We calculated the Fermi velocity, volume per atom and density of 11 crystals that contain ruthenium with PBEsol as implemented in VASP, and the table that follows reports the values obtained. The mean atomic mass in the table is not a result of the calculations but follows directly from the chemical formula.

| crystal | structure | mean atomic mass (u) | mean Fermi velocity (×10⁵ m/s) | volume per atom (Å³) | density (g/cm³) |
|---|---|---|---|---|---|
| MgRuP2 | R3m | 46.83 | 3.5 | 20.20 | 3.850 |
| TaAl2Ru | I4/mmm | 84.00 | 4.4 | 15.06 | 9.262 |
| NbIrRu2 | P4/mmm | 121.82 | 4.8 | 14.38 | 14.067 |
| Ru3W | R-3m | 121.76 | 3.2 | 14.19 | 14.251 |
| CoRuMo2 | P3m1 | 87.98 | 3.3 | 13.72 | 10.648 |
| RhRu3 | Cu3Au type | 101.53 | 6.3 | 13.38 | 12.600 |
| NiRu2Mo | P-6m2 | 89.20 | 3.1 | 13.24 | 11.184 |
| TaRuN2 | P3m1 | 77.51 | 5.5 | 12.23 | 10.522 |
| CoNiCuRu | F-43m | 70.56 | 1.4 | 11.71 | 10.010 |
| Fe2NiRu | P2/m | 67.86 | 2.5 | 11.44 | 9.849 |
| HfRuN2 | P3m1 | 76.89 | 2.7 | 11.23 | 11.370 |

Of all the crystals listed, Ru3W shows the highest density (14.251 g/cm³) and MgRuP2 the lowest (3.850 g/cm³). A general tendency emerges from the data, in that a higher density is usually found in crystals with a higher mean atomic mass. Not all crystals follow the trend, as TaAl2Ru and CoNiCuRu show. The mean atomic mass is higher for TaAl2Ru (84.00 u versus 70.56 u), but the density of TaAl2Ru, 9.262 g/cm³, is lower than that of CoNiCuRu, 10.010 g/cm³. For TaAl2Ru, the mean atomic mass is higher than for CoNiCuRu, yet the density is lower. The reason lies in the volume per atom: 15.06 Å³ for TaAl2Ru against 11.71 Å³ for CoNiCuRu. Because density is the mean atomic mass divided by this volume, the roomier packing decides the comparison.